The table below lists the volume per atom, formation energy and maximum atomic spin moment of 14 crystals of space group Cc, all calculated with PBE+U in VASP 6.6.1.

```
crystal      volume per atom (Å³)  formation energy (eV/atom)  max. spin moment of an atom (μB)
LaMnWO6                      13.9                       -2.71                               3.9
Na4NiO3                      14.9                       -1.38                               1.6
Na2V3SnO8                    12.1                       -2.27                               1.9
Na4Eu2SnAs4                  28.6                       -0.67                               6.8
Na4Eu2SiAs4                  26.8                       -0.68                               6.8
MgScV3O8                     11.5                       -2.89                               1.8
FeAg4O3                      15.2                       -0.49                               3.8
Rb3Ni2O4                     17.3                       -1.18                               2.0
Na4Eu2GeAs4                  27.3                       -0.66                               6.8
Li2Fe4OF8                    11.9                       -2.56                               3.8
Li2Co3MoO8                    9.5                       -1.74                               1.0
Mg2VGaO5                     11.1                       -2.65                               1.9
Na4FeO3                      15.5                       -1.55                               3.7
CrCuO3                       10.8                       -1.45                               3.0
```

If you sort by formation energy, FeAg4O3 comes out on top with -0.49 eV/atom, while MgScV3O8 sits at the bottom with -2.89 eV/atom. There is a general trend in the table for the volume per atom to be larger where the formation energy is higher. The trend does not hold for CrCuO3 and LaMnWO6. CrCuO3 has a higher formation energy than LaMnWO6 (-1.45 eV/atom and -2.71 eV/atom). Its volume per atom of 10.8 Å³ is still smaller than the 13.9 Å³ of LaMnWO6.